Minimum direct gap, mean nearest-neighbour distance and density of crystals with the rock-salt structure

Listed below are the minimum direct gap, mean nearest-neighbour distance and density of 6 crystals with the rock-salt structure. All values were obtained from PBE+D3(BJ) calculations in ABINIT.

| crystal | minimum direct gap (eV) | mean nearest-neighbour distance (Å) | density (g/cm³) |
|---|---|---|---|
| CaS | 3.104 | 2.82 | 2.7 |
| RbF | 5.655 | 2.85 | 3.8 |
| MgSe | 2.692 | 2.71 | 4.3 |
| SrSe | 2.750 | 3.10 | 4.6 |
| BaTe | 1.928 | 3.48 | 5.2 |
| ZnO | 2.198 | 2.15 | 6.8 |

The data give no indication of a systematic dependence of the mean nearest-neighbour distance on the density. BaTe has the largest mean nearest-neighbour distance of all entries, 3.48 Å, while ZnO has the smallest mean nearest-neighbour distance, 2.15 Å.